In the table that follows, 12 crystals of three elements are listed together with their maximum atomic spin moments. These values were not measured but calculated, with WC in GPAW. The crystal structures had been relaxed beforehand with PBE. The mean atomic mass was derived from the formula of each crystal rather than from the calculations.

| crystal | mean atomic mass (u) | max. spin moment of an atom (μB) |
|---|---|---|
| V4AlS8 (F-43m) | 37.48 | 1.005 |
| LiMnF3 (P6_322) | 23.77 | 4.497 |
| KCoF3 (cubic perovskite) | 31.01 | 2.511 |
| TiCo4W (F-43m) | 77.91 | 0.009 |
| KNiF3 (cubic perovskite) | 30.96 | 1.576 |
| MgFe2O4 (Cmcm) | 28.57 | 3.670 |
| SrRuO3 (P4/mmm) | 47.34 | 0.866 |
| TiCr2Ga6 (C222) | 63.36 | 2.446 |
| NiCuIr (P3m1) | 104.82 | 0.500 |
| Mn2AlGa (Pmmm) | 51.65 | 2.359 |
| TlNiO3 (R3c) | 62.21 | 0.364 |
| VCrO4 (Cmcm) | 27.82 | 2.595 |

As a tendency, the maximum atomic spin moment decreased across the table as the mean atomic mass increased. An exception was found in TiCr2Ga6 and V4AlS8. Although the mean atomic mass was higher for TiCr2Ga6 (63.36 u) than for V4AlS8 (37.48 u), the maximum atomic spin moment of TiCr2Ga6 was larger: 2.446 μB against 1.005 μB. The 3 crystals that contain nickel had a mean maximum atomic spin moment of 0.813 μB, the others one of 2.218 μB.